We calculated the formation energy and mean nearest-neighbour distance for 10 crystals that contain indium with PBE+D4 in CP2K. The results are given in the table. The mean atomic mass needed no calculation of the kind described above, since it followed from the formula alone.

```
crystal,structure,formation energy (eV/atom),mean nearest-neighbour distance (Å),mean atomic mass (u)
CaIn2AsP,P6_3mc,-0.568,2.72,75
GaIn2As2P,I-4m2,-0.220,2.53,80
In3SbP2,Imm2,-0.127,2.60,88
AlIn2Sb2As,P3m1,-0.114,2.65,96
In6As5P,Pm,-0.180,2.62,91
GaInO2,P-6m2,-1.244,2.06,54
Al2GaInSb4,Pm,-0.069,2.68,91
GaInSbP,Pm,-0.138,2.52,84
GaIn2Sb3,P3m1,-0.043,2.75,111
In4BiSb3,P-4m2,-0.016,2.86,129
```

When the crystals were compared by formation energy and by mean atomic mass, a higher formation energy was mostly matched by a higher mean atomic mass. This did not hold for In3SbP2 and In6As5P. Although the formation energy was higher for In3SbP2 (-0.127 eV/atom) than for In6As5P (-0.180 eV/atom), the mean atomic mass of In3SbP2 (88 u) was lower than that of In6As5P (91 u). Taking only the 6 crystals that contain antimony, we obtained a mean formation energy of -0.085 eV/atom, compared with -0.553 eV/atom for all others.